We calculated the minimum direct gaps of 15 crystals that contain nitrogen with r2SCAN, using the unnamed plane-wave code. The results are collected in the table. Structural relaxation was done beforehand, with PBE. One column, the mean atomic mass, comes from the formula rather than from the calculations.

| crystal | minimum direct gap (eV) | mean atomic mass (u) |
|---|---|---|
| Sn3N4 (P31c) | 0.5 | 59 |
| Al2Ga3In3N8 (Cm) | 1.1 | 45 |
| AlGaInN3 (Cm) | 1.3 | 42 |
| Sc7AlN8 (C2/m) | 1.5 | 28 |
| ZrWN2O2 (Cm) | 1.7 | 56 |
| Al3In2BN6 (Cm) | 2.1 | 34 |
| HfSi2N4 (Cc) | 2.5 | 42 |
| SrCaNCl (R3m) | 2.5 | 44 |
| Y2Al3BN6 (Cm) | 2.6 | 29 |
| ZrSi2N4 (Pm) | 2.7 | 29 |
| ScAlN2 (C2/m) | 2.9 | 25 |
| Sc2Al3BN6 (Cm) | 3.3 | 22 |
| Si3Ge3N8 (Cc) | 3.7 | 30 |
| ZrSi5N8 (I-4) | 3.8 | 25 |
| Si5GeN8 (I-4) | 4.2 | 23 |

The minimum direct gap ranges from 0.5 eV for Sn3N4 to 4.2 eV for Si5GeN8. In most cases, the crystals with a higher mean atomic mass are those with a smaller minimum direct gap. Compare HfSi2N4 with Sc7AlN8. The mean atomic mass of HfSi2N4 is higher (42 u against 28 u), while its minimum direct gap is larger (2.5 eV against 1.5 eV), contrary to the tendency. Averaged over the 5 crystals that contain silicon, the minimum direct gap is 3.4 eV. The remaining crystals give a mean of 1.9 eV.